Calculated minimum direct gaps for crystals of space group R-3m

The following table gives the minimum direct gaps for 9 crystals of space group R-3m. These values come from revPBE calculations carried out in GPAW. All structures used here were relaxed beforehand with PBE. The mean atomic mass is not a calculated result but follows directly from the chemical formula.

| crystal | minimum direct gap (eV) | mean atomic mass (u) |
|---|---|---|
| NaInCl4 | 2.29 | 47 |
| NaInF4 | 4.33 | 36 |
| NaAlO2 | 1.91 | 20 |
| Pb2SeS | 0.48 | 131 |
| NaYS2 | 3.18 | 44 |
| NaInBr4 | 1.37 | 76 |
| Cs2O | 1.15 | 94 |
| Ag2BrCl | 0.87 | 83 |
| AlCuO2 | 2.65 | 31 |

Of the crystals in the table, NaInF4 has the largest minimum direct gap (4.33 eV) and Pb2SeS the smallest minimum direct gap (0.48 eV). A higher mean atomic mass is, in most cases, accompanied by a smaller minimum direct gap.

Compared with NaAlO2, NaYS2 has a higher mean atomic mass (44 u against 20 u) but a larger minimum direct gap (3.18 eV against 1.91 eV), contrary to the trend. Along the series NaInF4 4.33 eV, NaInCl4 2.29 eV, NaInBr4 1.37 eV, each step down the group lowers the minimum direct gap. The 5 crystals that contain sodium have a mean minimum direct gap of 2.62 eV, compared with 1.29 eV for the others.